This table holds calculated values for 11 crystals of three elements. It gives their band gaps. LDA in GPAW 26.7.0 was used. Relaxation of the structures was done earlier, with PBE+D3(BJ). The mean atomic mass is not a calculated result. It follows from the formula.

| crystal | mean atomic mass (u) | band gap (eV) |
|---|---|---|
| Ta2ZnS4 (P-3m1) | 79 | 0.0 |
| TaPC2 (P3m1) | 59 | 0.0 |
| V2SeS3 (P-6m2) | 46 | 0.0 |
| TiSn2S6 (C2/m) | 53 | 0.0 |
| GeSn2Se6 (C2/m) | 87 | 0.0 |
| Hf2TiS6 (P-3m1) | 66 | 0.2 |
| SnPF (P3m1) | 56 | 0.4 |
| WTeS (P6_3mc) | 114 | 0.5 |
| Mo2SeS3 (P3m1) | 61 | 0.6 |
| WMo3S8 (Pmm2) | 61 | 0.7 |
| SnP2S6 (R3) | 41 | 1.0 |

In this table, the band gap does not follow the mean atomic mass in any clear way.